# Minimum direct gap, mean nearest-neighbour distance, electron affinity and ionisation energy of films that contain sulfur

Here we compare 7 films that contain sulfur. For each one the table gives the minimum direct gap, mean nearest-neighbour distance, electron affinity and ionisation energy. The values come from PBEsol calculations in GPAW.

| crystal | crystal structure | film | minimum direct gap (eV) | mean nearest-neighbour distance (Å) | electron affinity (eV) | ionisation energy (eV) |
|---|---|---|---|---|---|---|
| Si2P2S(010) | Cmc2_1 | 12.5 Å | 1.274 | 2.1767 | 4.4 | 5.590 |
| Cd2SeS(11-20) | R3m | 4.2 Å | 1.981 | 2.4762 | 3.8 | 5.825 |
| TiCu4S4(001) | I-42m | 15.7 Å | 1.429 | 2.2832 | 4.7 | 5.629 |
| GePbSeS(100) | Pmn2_1 | 10.2 Å | 0.727 | 2.5942 | 4.0 | 4.462 |
| Na2S(001) | Pnma | 12.5 Å | 1.929 | 2.7142 | 2.0 | 3.917 |
| AlTlSeS(11-20) | R3m | 3.7 Å | 1.757 | 2.5346 | 4.1 | 5.830 |
| Pb3SeS2(110) | I4/mmm | 6.0 Å | 1.329 | 2.6952 | 3.0 | 4.357 |

Na2S(001) shows the smallest electron affinity, 2.0 eV. TiCu4S4(001) shows the largest, 4.7 eV. Crystals with a larger electron affinity mostly have a smaller mean nearest-neighbour distance. An exception is TiCu4S4(001) against Si2P2S(010): TiCu4S4(001) has the larger electron affinity of the two (4.7 eV against 4.4 eV), yet its mean nearest-neighbour distance of 2.2832 Å is larger than that of Si2P2S(010) (2.1767 Å).